For 7 point defects in crystals that contain nitrogen, the defect formation energy and outward shift of the neighbours were calculated with PBE. The program used was CP2K 2026.2. The table below shows the results.

```
crystal   crystal structure                                             defect  defect formation energy (eV)  mean outward shift of neighbours (Å)
GaInN2                 P3m1                In-on-Ga antisite, cell of 36 atoms                         0.885                                  0.16
SrSiN2               P2_1/c                       Sr vacancy, cell of 31 atoms                         5.208                                  0.14
Si2GeN4              P2_1/m  Ge-on-Si antisite (site 2 of 2), cell of 28 atoms                         2.601                                  0.08
TiMo3N4            P6_3/mmc                Mo-on-Ti antisite, cell of 32 atoms                         2.241                                  0.02
Si3N4                 I-43d                        N vacancy, cell of 27 atoms                         3.487                                 −0.06
SiGe5N8                  Pm  Si-on-Ge antisite (site 4 of 5), cell of 28 atoms                        −2.426                                 −0.09
Si3Ge3N8                 Pm          N vacancy (site 4 of 8), cell of 27 atoms                         2.267                                 −0.10
```

For these crystals, the outward shift of the neighbours and the defect formation energy are not related in any obvious way. The In-on-Ga antisite in GaInN2 has the largest outward shift of the neighbours, 0.16 Å. The N vacancy in Si3Ge3N8 has the smallest, −0.10 Å. Each defect is neutral, and its energy is counted relative to the pure elements, which supply or take up the exchanged atoms.